### A table of crystals of four elements with their effective hole mass and mean nearest-neighbour distance

Calculations with r2SCAN in VASP supply the effective hole mass and mean nearest-neighbour distance of 6 crystals of four elements, and these values make up the table below.

| crystal | structure | hole mass (mₑ) | mean nearest-neighbour distance (Å) |
|---|---|---|---|
| TaNb3Al4O16 | Immm | 1.63 | 1.9376 |
| YScBN3 | Pm | 1.13 | 1.8165 |
| BaLiCuO2 | Imma | 0.96 | 1.9847 |
| MgZnSeS | P3m1 | 0.46 | 2.4297 |
| Zn3Pb3Te5S | P3m1 | 0.38 | 2.7478 |
| AlGa2As2P | P3m1 | 0.18 | 2.4095 |

A general tendency may be observed here: the larger the mean nearest-neighbour distance, the smaller, as a rule, the effective hole mass. One exception is TaNb3Al4O16. Its mean nearest-neighbour distance of 1.9376 Å exceeds the 1.8165 Å of YScBN3, while its effective hole mass, at 1.63 mₑ, is larger than that of YScBN3, at 1.13 mₑ. The mean nearest-neighbour distance is largest for Zn3Pb3Te5S, which reaches 2.7478 Å, and smallest for YScBN3, which has 1.8165 Å.